Calculated transverse speed of sound, shear modulus, Poisson's ratio and mean nearest-neighbour distance for a set of crystals that contain cadmium

Below are 7 crystals that contain cadmium with their transverse speed of sound, shear modulus, Poisson's ratio and mean nearest-neighbour distance. The values were calculated with SevenNet-l3i5, using SevenNet.

| crystal | transverse speed of sound (km/s) | shear modulus (GPa) | Poisson's ratio | mean nearest-neighbour distance (Å) |
|---|---|---|---|---|
| CdSnAs2 (P-4m2) | 1.752 | 16 | 0.3456 | 2.678 |
| CdO (rock salt) | 2.321 | 42 | 0.3511 | 2.393 |
| CaCdSi2O6 (C2/c) | 2.823 | 32 | 0.3135 | 1.761 |
| ZnCdO2 (Pmc2_1) | 2.116 | 27 | 0.3899 | 2.059 |
| Mg2ZnCdO4 (P4mm) | 2.926 | 47 | 0.3386 | 2.108 |
| Cd5Te2SeS2 (R3m) | 1.619 | 14 | 0.3510 | 2.672 |
| MgCd3O4 (Pm-3m) | 2.703 | 50 | 0.3297 | 2.346 |

Of the crystals in the table, Mg2ZnCdO4 has the highest transverse speed of sound, 2.926 km/s, and Cd5Te2SeS2 the lowest transverse speed of sound, 1.619 km/s. In most cases, the crystal with the higher transverse speed of sound also has the higher shear modulus. An exception is CaCdSi2O6: its transverse speed of sound is higher than that of CdO (2.823 km/s against 2.321 km/s), yet its shear modulus is lower (32 GPa against 42 GPa).